Table of change in volume per atom and distance to the site's neighbours for point defects in crystals that contain silicon

The table lists the change in volume per atom and distance to the site's neighbours of 10 point defects in crystals that contain silicon, calculated with PBEsol in the unnamed code.

```
crystal,crystal structure,defect,change in volume (%),mean distance to neighbours (Å)
Si2Ge3C,P3m1,"Al-doped, cell of 54 atoms",0.25,2.36
TiSi2,P6_222,"Nb-doped, cell of 27 atoms",0.49,2.68
Ta5Si3,I4/mcm,"Al-doped, cell of 32 atoms",0.63,2.78
Si,C2/m,3.12% Al,0.66,2.43
HfSiC2,P-4m2,"B-doped, cell of 32 atoms",0.82,2.15
Ir3Si,I4/mcm,25% Ge,1.00,2.54
Mg2Si,antifluorite,"Sb-doped, cell of 48 atoms",1.05,2.90
ThOsSi3,I4mm,16.7% Ge,1.55,2.61
WSi2,I4/mmm,"Sn-doped, cell of 48 atoms",2.02,2.75
SiO2,P3_221,"Se-doped, cell of 27 atoms",4.38,1.84
```

The distance to the site's neighbours is largest for Sb-doped Mg2Si, at 2.90 Å, and smallest for Se-doped SiO2, at 1.84 Å. Sorting by change in volume per atom gives no clear ordering of the distance to the site's neighbours.